### On the net spin moment per atom, mean nearest-neighbour distance and density of states near the Fermi level of films that contain oxygen

This table holds calculated net spin moment per atom, mean nearest-neighbour distance and density of states near the Fermi level for 7 films that contain oxygen, obtained with LDA in VASP 6.6.1.

| crystal | crystal structure | film | net moment per atom (μB) | mean nearest-neighbour distance (Å) | DOS within 0.2 eV of the Fermi level (states/eV per atom) |
|---|---|---|---|---|---|
| Li2CuO2(010) | Immm | 7.2 Å | 0.182 | 1.873 | 0.19 |
| Li3AlCoNiO6(010) | – | 8 Å, Ni at the surface | 0.083 | 1.884 | 0.33 |
| Li3AlFeCoO6(010) | – | 8 Å, Fe at the surface | 0.344 | 1.885 | 0.40 |
| NaFeO2(11-20) | R-3m | 8.6 Å | 0.422 | 1.954 | 0.56 |
| MoSnO4(100) | Cmmm | 13.2 Å | 0.180 | 1.988 | 0.50 |
| Cd3NiO4(110) | – | 14 Å, Ni at the surface | 0.066 | 2.036 | 0.34 |
| PrClO(100) | P4/nmm | 3.9 Å | 0.667 | 2.420 | 3.23 |

Crystals with a higher density of states near the Fermi level mostly had a larger net spin moment per atom as well. One exception was Cd3NiO4(110): its density of states near the Fermi level was higher than that of Li2CuO2(010) (0.34 states/eV per atom against 0.19 states/eV per atom), yet its net spin moment per atom was smaller (0.066 μB against 0.182 μB).